### Calculated Debye temperature, basal-plane thermal expansion coefficient at 300 K and lattice parameter a of crystals with the wurtzite structure

For 11 crystals with the wurtzite structure, the Debye temperature, basal-plane thermal expansion coefficient at 300 K and lattice parameter a were obtained from PET-OMAD-S calculations in UPET and are collected in the following table.

```
crystal,elastic Debye temperature (K),basal-plane thermal expansion coefficient at 300 K (×10⁻⁶/K),a (Å)
InSb,188.00,-3.0,4.595
MgTe,181.64,0.9,4.558
LiI,107.38,41.7,4.498
AlSb,271.09,1.4,4.340
ZnTe,220.78,9.6,4.281
BeTe,329.56,6.7,3.955
CuBr,161.85,29.8,3.937
AlP,502.40,3.7,3.862
ZnS,358.13,8.6,3.782
BAs,619.35,1.1,3.361
BeO,1192.52,5.9,2.694
```

Crystals with a higher Debye temperature tend to have a smaller lattice parameter a. A deviation is observed for AlSb compared with CuBr. Its Debye temperature is higher (271.09 K against 161.85 K), but its lattice parameter a (4.340 Å) is larger than that of CuBr (3.937 Å). Likewise, InSb has a higher Debye temperature than LiI (188.00 K and 107.38 K, respectively), yet the lattice parameter a of InSb is larger (4.595 Å compared with 4.498 Å).